We calculate the densities of states near the Fermi level of 7 crystals that contain tin. We use PBEsol and run the calculations in ABINIT. The table below shows the results. The column of mean atomic mass needs no calculation. The formula determines it.

| crystal | mean atomic mass (u) | DOS within 0.2 eV of the Fermi level (states/eV per atom) |
|---|---|---|
| Si5SnC4 (R3m) | 30.7 | 0.22 |
| SnP3 (R-3m) | 52.9 | 0.24 |
| CuAgSn2 (P-3m1) | 102.2 | 0.34 |
| InNiSn (half-Heusler) | 97.4 | 0.37 |
| Au2PdSn (P-6m2) | 154.8 | 0.48 |
| Mn3SnC (Pm-3m) | 59.1 | 0.77 |
| Pt7Sn (Fm-3m) | 185.5 | 1.10 |

The density of states near the Fermi level of Pt7Sn is 1.10 states/eV per atom. This is the highest value here. The lowest value belongs to Si5SnC4, at 0.22 states/eV per atom. Crystals with a higher mean atomic mass mostly have a higher density of states near the Fermi level as well. An exception is CuAgSn2 against Mn3SnC. Its mean atomic mass is higher (102.2 u against 59.1 u), yet its density of states near the Fermi level is lower (0.34 states/eV per atom against 0.77 states/eV per atom).